Results for crystals of space group P4/nmm: mean nearest-neighbour distance, bulk modulus and density

We calculate the mean nearest-neighbour distance, bulk modulus and density of 12 crystals of space group P4/nmm with r2SCAN in the unnamed plane-wave code, and the table below gives the results. Unlike the other columns, the mean atomic mass follows directly from the formula.

| crystal | mean atomic mass (u) | mean nearest-neighbour distance (Å) | bulk modulus (GPa) | density (g/cm³) |
|---|---|---|---|---|
| TaSeN | 91.31 | 2.368 | 188.86 | 10.882 |
| LaPbO | 120.70 | 2.667 | 61.54 | 8.262 |
| BaSrHfSnO6 | 61.81 | 2.222 | 167.69 | 7.322 |
| ZrTiAg | 82.32 | 2.857 | 113.71 | 7.152 |
| Cr4AlGa | 50.78 | 2.444 | 204.67 | 6.858 |
| LaZnSbO | 85.51 | 2.562 | 65.98 | 6.618 |
| NiSiGe | 53.14 | 2.377 | 140.44 | 6.246 |
| LiMgBi | 80.08 | 2.892 | 37.46 | 5.757 |
| NaAgTe | 86.15 | 3.012 | 31.91 | 5.580 |
| CsMgBi | 122.06 | 3.306 | 17.15 | 5.239 |
| RbMgBi | 106.25 | 3.262 | 20.14 | 4.901 |
| SiSnS | 59.62 | 2.636 | 42.09 | 4.702 |

As a tendency, the table pairs a higher density with a higher bulk modulus. The tendency does not hold for LaPbO and Cr4AlGa. Although LaPbO has the higher density of the two, 8.262 g/cm³ against 6.858 g/cm³, its bulk modulus of 61.54 GPa is lower than the 204.67 GPa of Cr4AlGa.

The comparison of NaAgTe with SiSnS gives a further exception. Although NaAgTe has the higher density, with 5.580 g/cm³ against 4.702 g/cm³, its bulk modulus (31.91 GPa) is lower than the value for SiSnS (42.09 GPa). Averaged over the 3 crystals that contain magnesium, the density is 5.299 g/cm³, against 7.069 g/cm³ for the remaining crystals.